Maximum gap near the Fermi level, substitution energy and distance to the site's neighbours of magnesium-doped crystals

This page collects calculated values of maximum gap near the Fermi level, substitution energy and distance to the site's neighbours for 8 magnesium-doped crystals. All calculations were carried out in VASP with r2SCAN.

| crystal | crystal structure | defect | max. gap near the Fermi level (eV) | substitution energy (eV) | mean distance to neighbours (Å) |
|---|---|---|---|---|---|
| Na2O | antifluorite | Mg-doped, cell of 48 atoms | 2.5 | −0.3 | 2.08 |
| PbS | rock salt | Mg-doped, cell of 32 atoms | 0.7 | −1.4 | 2.77 |
| AlAs | zinc blende | Mg-doped, cell of 32 atoms | 1.8 | 0.9 | 2.57 |
| CaZn2As2 | P-3m1 | Mg-doped, cell of 30 atoms | 0.9 | −0.8 | 2.59 |
| GaHO2 | Pmn2_1 | Mg-doped, cell of 32 atoms | 4.0 | 0.5 | 2.06 |
| Al7As5P2 | R3m | Mg-doped, cell of 42 atoms | 1.6 | 1.0 | 2.54 |
| GaAlAs2 | P3m1 | Mg-doped, cell of 36 atoms | 1.2 | 0.8 | 2.56 |
| YScAl2N4 | P2/m | Mg-doped, cell of 32 atoms | 1.3 | 3.1 | 2.28 |

The largest distance to the site's neighbours in the table belongs to Mg-doped PbS (2.77 Å), and the smallest to Mg-doped GaHO2 (2.06 Å). A larger maximum gap near the Fermi level usually goes with a smaller distance to the site's neighbours in this table. A case that does not fit is the comparison of Mg-doped AlAs (maximum gap near the Fermi level 1.8 eV, distance to the site's neighbours 2.57 Å) with Mg-doped YScAl2N4 (maximum gap near the Fermi level 1.3 eV, distance to the site's neighbours 2.28 Å), where the larger maximum gap near the Fermi level is accompanied by a larger distance to the site's neighbours. Of the crystals in the table, 4 contain arsenic. Their mean distance to the site's neighbours is 2.56 Å, while that of the rest is 2.30 Å.

All defects considered here are neutral. Their energies are given for atoms exchanged with the pure elements.